**Values of net spin moments per atom in crystals that contain aluminium**

Here are 15 crystals that contain aluminium with their net spin moments per atom. The values were calculated with SCAN, using VASP 6.6.1. The structures were not relaxed with the same method. That step had been done with PBEsol beforehand. The mean atomic mass column did not need any calculation, since it comes straight from the chemical formula.

| crystal | structure | net moment per atom (μB) | mean atomic mass (u) |
|---|---|---|---|
| V3Al | Pm-3n | 0.480 | 45.0 |
| TaNb2AlCo8 | R3m | 0.821 | 72.1 |
| Ti2AlGaO6 | R3 | 0.200 | 28.8 |
| VAlHN2 | P-6m2 | 0.172 | 21.4 |
| Eu2Al3In | R-3m | 2.389 | 83.3 |
| La2AlFeO6 | C2/m | 0.500 | 45.7 |
| Eu2Al3Ga | R-3m | 2.374 | 75.8 |
| AlFeCo2 | Heusler | 1.249 | 50.2 |
| AlFeNi3Pd3 | P-4m2 | 0.737 | 72.3 |
| LaTiAl2O6 | I-42m | 0.100 | 33.7 |
| Mn2AlCo | F-43m | 1.970 | 48.9 |
| Al8Co3Ni2Cu3 | Pmm2 | 0.123 | 43.8 |
| ScTiAl2O6 | R3 | 0.100 | 24.3 |
| Mn3ZnAl5Cu3 | P4mm | 0.689 | 46.3 |
| PrAl2Ag2 | P4/nmm | 0.508 | 82.1 |

As a rough guide, the crystals whose mean atomic mass is higher are mostly also the ones whose net spin moment per atom is larger. An example that does not fit is PrAl2Ag2, whose mean atomic mass of 82.1 u is higher than the 48.9 u of Mn2AlCo, while its net spin moment per atom, at 0.508 μB, is smaller than the 1.970 μB of Mn2AlCo.